Crystals of space group R32 that contain oxygen, calculated lattice parameter c, volume per atom, band gap and density

The table below gives the lattice parameter c, volume per atom, band gap and density of 6 crystals of space group R32 that contain oxygen, which I calculated with AM05 in Quantum ESPRESSO 7.5.

```
crystal      c (Å)  volume per atom (Å³)  band gap (eV)  density (g/cm³)
YScO3      14.5192                12.944          4.390              4.7
YAlO3      13.8277                11.396          4.173              4.8
YInO3      15.0013                13.638          2.652              6.1
KLiBi2O6   14.3079                13.716          0.236              6.8
YTlO3      15.3702                14.574          1.116              7.8
LiMgOs2O6  12.8735                10.091          0.000              8.4
```

At the top end of volume per atom is YTlO3 with 14.574 Å³. At the bottom end is LiMgOs2O6 with 10.091 Å³. Crystals with a larger lattice parameter c mostly have a larger volume per atom as well. The tendency does not hold for YScO3 and KLiBi2O6. Although YScO3 has the larger lattice parameter c, 14.5192 Å compared with 14.3079 Å, its volume per atom of 12.944 Å³ is smaller than the 13.716 Å³ of KLiBi2O6.